I used VASP with PBEsol to calculate the minimum direct gap, electron affinity and surface energy of 8 films that contain oxygen. The table collects the results.

| crystal | crystal structure | film | minimum direct gap (eV) | electron affinity (eV) | surface energy (J/m²) |
|---|---|---|---|---|---|
| TiGeO4(100) | Imm2 | 3.7 Å | 3.751 | 4.36 | 0.4 |
| AlGaO3(100) | C2/m | 11.8 Å | 3.276 | 3.93 | 0.6 |
| La2SO2(11-20) | P-3m1 | 4.0 Å | 3.048 | 1.76 | 0.9 |
| NaNbO3(11-20) | R3c | 11.0 Å | 2.541 | 3.99 | 0.9 |
| BaSrHf2O6(100) | I-42m | 11.6 Å | 3.785 | 2.16 | 1.3 |
| Ti2N2O(010) | Cc | 10.2 Å | 1.683 | 4.73 | 1.4 |
| Al2Ga2GeO8(001) | C2/m | 7.6 Å | 1.326 | 5.44 | 1.4 |
| LuInO3(0001) | R-3 | 9.8 Å | 2.145 | 1.70 | 1.7 |

In this table the largest minimum direct gap belongs to BaSrHf2O6(100), with 3.785 eV, and the smallest minimum direct gap to Al2Ga2GeO8(001), with 1.326 eV. As a rule, the surface energy falls as the minimum direct gap rises in this table, though not in every case.

I note BaSrHf2O6(100) and AlGaO3(100) as one departure from the rule. The minimum direct gap of BaSrHf2O6(100) (3.785 eV) is larger than that of AlGaO3(100) (3.276 eV), and still its surface energy, 1.3 J/m², is higher than 0.6 J/m². The crystals TiGeO4(100) and BaSrHf2O6(100) have nearly the same minimum direct gap (3.751 eV and 3.785 eV), but their surface energy differs clearly: 0.4 J/m² against 1.3 J/m².